## Data set: band gap, ionisation energy and electron affinity of films that contain phosphorus

This data set lists the band gap, ionisation energy and electron affinity of 10 films that contain phosphorus. All values were calculated with LDA in GPAW 26.7.0. Before these calculations, all geometries had been optimised using PBE.

```
crystal           crystal structure                    film  band gap (eV)  ionisation energy (eV)  electron affinity (eV)
Al2GaP3(100)                  I-4m2                   3.9 Å            2.1                     6.1                   3.935
BeGeAsP(11-20)                  R3m                   3.8 Å            1.1                     5.8                   4.638
AlGa4P5(100)                   Imm2                   7.8 Å            1.3                     5.6                   4.284
AlGa3AsP3(010)                   Cm                   7.9 Å            1.2                     5.6                   4.382
AlGa2As2P(010)                 Imm2                   6.0 Å            0.4                     5.5                   5.105
GaIn2AsP2(100)                 Imm2                   4.2 Å            1.8                     5.5                   3.703
Ga4In2AsP4N(100)                  –   8 Å, N at the surface            0.9                     5.3                   4.423
Ga2SbP(11-20)                     –  8 Å, Sb at the surface            1.0                     5.2                   4.159
GaInSbP(11-20)                  R3m                   6.4 Å            0.2                     5.0                   4.806
LiP5(100)                    Pna2_1                  10.5 Å            0.6                     4.8                   4.158
```

In most cases, the entries with a larger band gap are also those with a higher ionisation energy. The trend does not hold for GaIn2AsP2(100) and BeGeAsP(11-20). Although GaIn2AsP2(100) has the larger band gap of the two (1.8 eV versus 1.1 eV), its ionisation energy of 5.5 eV is lower than that of BeGeAsP(11-20) (5.8 eV). The values of band gap span from 0.2 eV (GaInSbP(11-20)) up to 2.1 eV (Al2GaP3(100)).